### Results for crystals of space group P2_1/c: lattice parameter b and lattice parameter a

Computed values of the lattice parameter b and lattice parameter a are given for 7 crystals of space group P2_1/c. We used PBEsol within ABINIT 10.8.3.

```
crystal	b (Å)	a (Å)
Ag2Te	4.41	7.8543
LiBO2	4.36	5.8101
ZnGeN2	6.37	5.4745
TcO2	4.75	5.4383
SnSiO4	4.55	5.2714
SiGeO4	4.31	5.1118
HfO2	5.15	5.0773
```

ZnGeN2 has the largest lattice parameter b in the table, at 6.37 Å. SiGeO4 has the smallest, at 4.31 Å. We find no clear trend between the lattice parameter b and the lattice parameter a. The lattice parameter b barely separates Ag2Te (4.41 Å) from LiBO2 (4.36 Å). The lattice parameter a does, with 7.8543 Å against 5.8101 Å.